**Data brief: outward shift of the neighbours, maximum shift of a host atom and defect formation energy of point defects in crystals that contain chlorine**

Using PET-MAD-S 1.6 in UPET 0.3.1, the outward shift of the neighbours, maximum shift of a host atom and defect formation energy were calculated for 7 point defects in crystals that contain chlorine, and the results are tabulated below.

```
crystal,crystal structure,defect,mean outward shift of neighbours (Å),max. shift of a host atom (Å),defect formation energy (eV)
GaAgSbCl,R3m,"Ag vacancy, cell of 27 atoms",0.05,0.27,-0.35
In2Pd3PCl,R3m,"Cl vacancy, cell of 27 atoms",-0.07,0.23,1.90
Zr2Ge2PCl,P4mm,"Cl-on-Ge antisite, cell of 24 atoms",0.08,0.14,1.03
Cu3TeS3Cl,Cm,"Cu vacancy (site 1 of 2), +0.5% biaxial strain in the (11-20) plane, cell of 31 atoms",0.03,0.13,0.53
Cs2AgSbCl6,Fm-3m,"Cs vacancy, cell of 29 atoms",0.06,0.10,4.07
Rb2WCl6,Fm-3m,"Rb vacancy, cell of 35 atoms",-0.02,0.09,3.09
Na2Ag2BrCl3,Pmm2,"Na-on-Ag antisite (next to 6 Cl), +2.4% biaxial strain in the (001) plane, cell of 32 atoms",0.01,0.04,-2.95
```

Of all the entries, the Ag vacancy in GaAgSbCl has the largest maximum shift of a host atom, at 0.27 Å. The smallest maximum shift of a host atom, 0.04 Å, is found for the Na-on-Ag antisite in Na2Ag2BrCl3. The data show no evident relation between the maximum shift of a host atom and the outward shift of the neighbours.